Listed here are 15 point defects in crystals that contain silicon with their change in volume per atom, substitution energy and distance to the site's neighbours, all calculated with PBEsol using VASP.

```
crystal    crystal structure                                                                defect  change in volume (%)  substitution energy (eV)  mean distance to neighbours (Å)
Mg2SiSnN4                I-4     In-doped, +3% biaxial strain in the (001) plane, cell of 32 atoms                   3.6                       5.5                           2.1160
CoSi2               fluorite                                            Sb-doped, cell of 24 atoms                   3.3                       1.7                           2.3995
NbSiC2                  P3m1                                             P-doped, cell of 36 atoms                   2.9                      -0.1                           2.2329
ZrBeSi              P6_3/mmc                                            In-doped, cell of 24 atoms                   2.8                       2.2                           2.2752
SnSiO4                  Cmmm                                             N-doped, cell of 24 atoms                   0.9                       4.4                           2.0521
Si3GeC2                   Cm                                            Al-doped, cell of 24 atoms                   0.6                      -0.2                           1.9876
SiAs2                   Pa-3                                            Se-doped, cell of 24 atoms                   0.5                      -0.1                           2.5748
MgSiN2                  P3m1                                             C-doped, cell of 36 atoms                   0.4                       2.7                           1.8860
RuSi                   P2_13                                            Al-doped, cell of 32 atoms                   0.3                       0.2                           2.7084
WSi2                    Immm   Al-doped, −0.5% biaxial strain in the (100) plane, cell of 27 atoms                   0.3                       0.3                           2.6231
Co8Si7Ge                  R3                                            Ni-doped, cell of 32 atoms                   0.3                       0.2                           2.5315
CaSi2                   R-3m  Ge-doped, −1.2% biaxial strain in the (0001) plane, cell of 48 atoms                   0.0                      -0.1                           2.4345
Si4Ge3Sn                P3m1                                            Sb-doped, cell of 32 atoms                   0.0                       0.4                           2.5805
TaNbSi2                 Pmm2                                             W-doped, cell of 32 atoms                  -0.3                       0.6                           2.8047
HfTiSi4                 F222                                            Ta-doped, cell of 36 atoms                  -0.9                      -0.1                           2.6955
```

Of the crystals listed, W-doped TaNbSi2 has the largest distance to the site's neighbours (2.8047 Å) and C-doped MgSiN2 the smallest distance to the site's neighbours (1.8860 Å). On the whole, a larger change in volume per atom goes with a smaller distance to the site's neighbours. Compare Sb-doped CoSi2 with C-doped MgSiN2: the change in volume per atom is 3.3 % for Sb-doped CoSi2 and 0.4 % for C-doped MgSiN2, so larger for Sb-doped CoSi2, whereas the distance to the site's neighbours of Sb-doped CoSi2, 2.3995 Å, is larger than that of C-doped MgSiN2, 1.8860 Å. Another exception is found for P-doped NbSiC2 and Al-doped Si3GeC2. Of the two, P-doped NbSiC2 has the larger change in volume per atom, at 2.9 % against 0.6 %, but its distance to the site's neighbours (2.2329 Å) is larger than that of Al-doped Si3GeC2 (1.9876 Å). Each defect is neutral. Its energy is given for exchange of atoms with the pure elements.